## Results for sheets that contain oxygen: layer spacing, mean nearest-neighbour distance and energy above the bulk

This table collects the layer spacing, mean nearest-neighbour distance and energy above the bulk of 11 sheets that contain oxygen. The values come from MACE-MPA-0+D3(BJ) calculations carried out in MACE.

```
crystal,form,layer spacing (Å),mean nearest-neighbour distance (Å),energy above the bulk (J/m²)
BiBrO,2 layers,7.93,2.62,0.33
Bi4BrCl3O4,2 layers,7.42,2.58,0.35
CeSO,2 layers,13.55,2.46,0.29
PbO,2 layers,5.82,2.27,0.47
Sn3PbO4,2 layers,4.95,2.24,0.64
ZnSn3O4,3 layers,4.80,2.11,0.48
Ti2CO2,2 layers,5.37,1.90,1.01
ScAlO3,4 layers,6.66,1.88,1.25
Ge2CO2,5 layers,6.24,1.86,0.79
Hg4TeSO8,2 layers,4.82,1.82,0.70
SbPO4,2 layers,5.19,1.63,0.59
```

At the two ends of the range in energy above the bulk stand ScAlO3, with 1.25 J/m², and CeSO, with 0.29 J/m². The mean nearest-neighbour distance and the energy above the bulk broadly move in opposite directions across the table. An exception is Ti2CO2. With a larger mean nearest-neighbour distance than SbPO4 (1.90 Å and 1.63 Å), it has the higher energy above the bulk (1.01 J/m² and 0.59 J/m²). ScAlO3 and Ge2CO2 are close in mean nearest-neighbour distance, at 1.88 Å and 1.86 Å, yet well apart in energy above the bulk, at 1.25 J/m² and 0.79 J/m².